# Table of elastic constant C12, elastic constant C44, density and shear modulus for crystals of three elements

The table lists 14 crystals of three elements with their elastic constant C12, elastic constant C44, density and shear modulus. Every value comes from my MACE-MPA-0 calculations in MACE.

```
crystal,structure,C12 (GPa),C44 (GPa),density (g/cm³),shear modulus (GPa)
Ta2NbC3,I4/mmm,284.64,170.67,12.0,205
ZrHf3C4,Pm-3m,147.37,197.18,11.0,200
AlCo2Ni,P-6m2,126.94,73.93,7.3,80
FeCo2Ni,P4/mmm,154.26,118.24,8.6,79
TiAlN2,P-4m2,124.55,83.31,3.8,76
VMnFe4,P-6m2,74.69,61.37,7.6,75
Al7GaAu4,R3m,74.07,36.87,7.8,42
CsBiO2,R-3m,41.53,23.34,7.5,31
ScBS3,R-3c,67.14,29.12,2.6,31
VMoSi,half-Heusler,128.14,24.48,5.9,22
Ca2LiGa,Heusler,16.51,26.43,2.5,20
Li6ZnCd,R-3m,9.75,8.72,2.6,10
BaCa3O,Pm-3m,26.27,25.31,3.0,8
Na3CuBr4,P-43m,16.51,3.35,2.9,2
```

I see a general trend: a higher density usually comes with a higher elastic constant C12. Al7GaAu4 and VMoSi don't fit the trend. Although Al7GaAu4 has the higher density (7.8 g/cm³ versus 5.9 g/cm³), its elastic constant C12 is lower: 74.07 GPa against 128.14 GPa. The density ranges from 2.5 g/cm³ for Ca2LiGa up to 12.0 g/cm³ for Ta2NbC3.